# Crystals of space group Cmmm that contain tungsten: formation energy and shear modulus

We calculated the formation energy and shear modulus of 12 crystals of space group Cmmm that contain tungsten with MACE-MPA-0, using MACE 0.3.16, and collect the values below. The mean atomic mass listed here is derived from the formula rather than calculated.

| crystal | formation energy (eV/atom) | mean atomic mass (u) | shear modulus (GPa) |
|---|---|---|---|
| NbW | -0.05 | 138.37 | 93 |
| CoW7 | 0.12 | 168.23 | 113 |
| ZrTiW12 | 0.01 | 167.51 | 114 |
| AlW7 | 0.00 | 164.23 | 117 |
| NbW3 | -0.06 | 161.11 | 125 |
| NbW5 | -0.04 | 168.68 | 130 |
| WMo | 0.00 | 139.90 | 133 |
| TaW5 | -0.04 | 183.36 | 133 |
| WSiGe | -0.12 | 94.85 | 162 |
| VW3Si8 | -0.38 | 68.93 | 174 |
| TaW3Si8 | -0.37 | 79.76 | 181 |
| W3MoSi8 | -0.40 | 72.68 | 195 |

The table shows a tendency for the shear modulus to drop as the formation energy rises. WMo and NbW go against this tendency. WMo has the higher formation energy (0.00 eV/atom against -0.05 eV/atom), yet its shear modulus, 133 GPa, is higher than that of NbW, 93 GPa.

A further exception is TaW5: its formation energy of -0.04 eV/atom is higher than the -0.06 eV/atom of NbW3, yet its shear modulus (133 GPa) is higher than that of NbW3 (125 GPa). Of all entries, W3MoSi8 has the highest shear modulus, 195 GPa, and NbW the lowest, 93 GPa.